The density of states near the Fermi level and defect formation energy of 11 point defects in crystals that contain silicon were calculated with GPAW at the PBEsol level and are collected in the table.

| crystal | crystal structure | defect | DOS within 0.4 eV of the Fermi level (states/eV per atom) | defect formation energy (eV) |
|---|---|---|---|---|
| SnGeSiC | R3m | Sn-on-Si antisite, cell of 28 atoms | 0.079 | 1.275 |
| Si3Ge4Sn | P3m1 | F interstitial, cell of 33 atoms | 0.091 | -2.648 |
| Si3Ge3C | Cm | Si vacancy (site 6 of 6), cell of 27 atoms | 0.201 | 1.772 |
| Si3Ge2C | Imm2 | Si vacancy (next to 2 C), cell of 29 atoms | 0.252 | 1.970 |
| Si4GeSn3 | P-43m | Sn interstitial, cell of 33 atoms | 0.294 | 2.891 |
| ZrTiSi4 | Amm2 | Si vacancy (site 2 of 4), cell of 29 atoms | 0.295 | 1.195 |
| ZrTiWSi6 | P2 | Si vacancy (next to 9 Si, 1 Ti, 1 W and 3 Zr), cell of 35 atoms | 0.367 | 2.662 |
| MoSiC2 | P6_3mc | C interstitial, cell of 33 atoms | 0.410 | 2.305 |
| ZrTiSi2 | Pmc2_1 | Ti vacancy, cell of 31 atoms | 0.442 | 3.600 |
| HfTi3Si4 | Pm | Si vacancy (site 3 of 4), cell of 31 atoms | 0.530 | 3.030 |
| VSiC2 | P6_3mc | Si-on-C antisite (next to 3 Si and 1 V), cell of 32 atoms | 0.535 | 2.386 |

The Si-on-C antisite in VSiC2 has the highest density of states near the Fermi level in the table (0.535 states/eV per atom), and the Sn-on-Si antisite in SnGeSiC the lowest density of states near the Fermi level (0.079 states/eV per atom). Crystals with a higher density of states near the Fermi level tend to have a higher defect formation energy as well.

Compare the C interstitial in MoSiC2 and the Sn interstitial in Si4GeSn3: 0.410 states/eV per atom against 0.294 states/eV per atom for the density of states near the Fermi level, but 2.305 eV against 2.891 eV for the defect formation energy, so the defect formation energy of the C interstitial in MoSiC2 is lower despite its higher density of states near the Fermi level. The mean density of states near the Fermi level is 0.183 states/eV per atom for the 5 crystals that contain germanium and 0.430 states/eV per atom for the others. The energies are for neutral defects, taking the pure elements as the source and sink of atoms.